## Computed density of states near the Fermi level, formation energy and lattice parameter a of selected crystals of space group I4/mmm that contain tin

The following table gives calculated density of states near the Fermi level, formation energy and lattice parameter a for 8 crystals of space group I4/mmm that contain tin. The calculations used AM05 and were carried out with VASP.

| crystal | DOS within 0.2 eV of the Fermi level (states/eV per atom) | formation energy (eV/atom) | a (Å) |
|---|---|---|---|
| Au2Sn | 0.28 | -0.1268 | 3.69 |
| CuAuSn | 0.29 | -0.1251 | 4.08 |
| InAuSn | 0.44 | -0.0845 | 4.14 |
| AgSn3 | 0.46 | 0.0636 | 4.72 |
| ThRu2Sn2 | 0.50 | -0.2959 | 4.48 |
| NiAuSn | 0.65 | -0.1598 | 4.03 |
| V2Sn | 0.67 | -0.1334 | 3.23 |
| CoAuSn | 0.83 | -0.0044 | 4.02 |

Values of the density of states near the Fermi level lie between 0.28 states/eV per atom, for Au2Sn, and 0.83 states/eV per atom, for CoAuSn. The values of the density of states near the Fermi level and of the lattice parameter a appear unrelated across these crystals.